Density of states near the Fermi level and elastic constant C13 of crystals of three elements

For 10 crystals of three elements, we calculated the density of states near the Fermi level and elastic constant C13 with vdW-DF-cx as implemented in SIESTA 5.4.2.

| crystal | structure | DOS within 0.2 eV of the Fermi level (states/eV per atom) | C13 (GPa) |
|---|---|---|---|
| Ni2PI | P-6m2 | 0.81 | 74 |
| ReSeS | P-3m1 | 0.65 | 40 |
| Ta2VP3 | P-6 | 0.50 | 114 |
| Ta2VC3 | P-6 | 0.49 | 192 |
| Na2MgHg | P6_3/mmc | 0.47 | 17 |
| Cu2AsF | P-4m2 | 0.24 | 83 |
| Pb4Bi2O | I4/mmm | 0.23 | 28 |
| GeSnPb2 | P-4m2 | 0.21 | 31 |
| CsCdSb | P4/nmm | 0.09 | 14 |
| GaInSe2 | R3m | 0.09 | 14 |

In most cases, the crystals with the higher density of states near the Fermi level also have the higher elastic constant C13. A departure from this pattern appears for Ni2PI and Ta2VC3. The density of states near the Fermi level is higher for Ni2PI (0.81 states/eV per atom) than for Ta2VC3 (0.49 states/eV per atom), yet the elastic constant C13 is lower for Ni2PI (74 GPa) than for Ta2VC3 (192 GPa).